## Crystals of space group P1 that contain germanium: mean nearest-neighbour distance, band gap and lattice parameter b

We look at the mean nearest-neighbour distance, band gap and lattice parameter b of 11 crystals of space group P1 that contain germanium. The numbers are calculated, not measured. The method is PBE, and the program is SIESTA.

```json
[
  {"crystal": "Co2Ni2SiGe3", "mean nearest-neighbour distance (Å)": 2.34, "band gap (eV)": 0.0, "b (Å)": 5.9553},
  {"crystal": "Co2Ni2Si3Ge", "mean nearest-neighbour distance (Å)": 2.30, "band gap (eV)": 0.0, "b (Å)": 5.9080},
  {"crystal": "YInSiGeO7", "mean nearest-neighbour distance (Å)": 1.80, "band gap (eV)": 2.9, "b (Å)": 5.6295},
  {"crystal": "Mg4SiGe2SnN8", "mean nearest-neighbour distance (Å)": 1.92, "band gap (eV)": 2.3, "b (Å)": 5.6229},
  {"crystal": "MgSi2Ge2Sn3N8", "mean nearest-neighbour distance (Å)": 1.92, "band gap (eV)": 1.1, "b (Å)": 5.5852},
  {"crystal": "Zn4SiGe2SnN8", "mean nearest-neighbour distance (Å)": 1.91, "band gap (eV)": 1.6, "b (Å)": 5.5793},
  {"crystal": "MgSiGeSnN4", "mean nearest-neighbour distance (Å)": 1.92, "band gap (eV)": 1.5, "b (Å)": 5.5187},
  {"crystal": "Mg3Si2Ge2SnN8", "mean nearest-neighbour distance (Å)": 1.90, "band gap (eV)": 1.7, "b (Å)": 5.5060},
  {"crystal": "Mg3CdSi2Ge2N8", "mean nearest-neighbour distance (Å)": 1.89, "band gap (eV)": 2.3, "b (Å)": 5.4986},
  {"crystal": "Mg3ZnSi2Ge2N8", "mean nearest-neighbour distance (Å)": 1.87, "band gap (eV)": 2.9, "b (Å)": 5.4379},
  {"crystal": "SiGeSnO6", "mean nearest-neighbour distance (Å)": 1.73, "band gap (eV)": 2.6, "b (Å)": 5.1929}
]
```

- Of all crystals in the table, Co2Ni2SiGe3 has the largest lattice parameter b, at 5.9553 Å. The smallest lattice parameter b belongs to SiGeSnO6, at 5.1929 Å.
- A larger lattice parameter b usually means a larger mean nearest-neighbour distance in this table. The link is a tendency, not an exact one.
- An exception appears with YInSiGeO7 and MgSiGeSnN4. Of the two, YInSiGeO7 has the larger lattice parameter b: 5.6295 Å versus 5.5187 Å. Its mean nearest-neighbour distance, however, is smaller: 1.80 Å versus 1.92 Å.
- The 6 crystals that contain tin have a mean lattice parameter b of 5.5008 Å. The others have a mean of 5.6859 Å.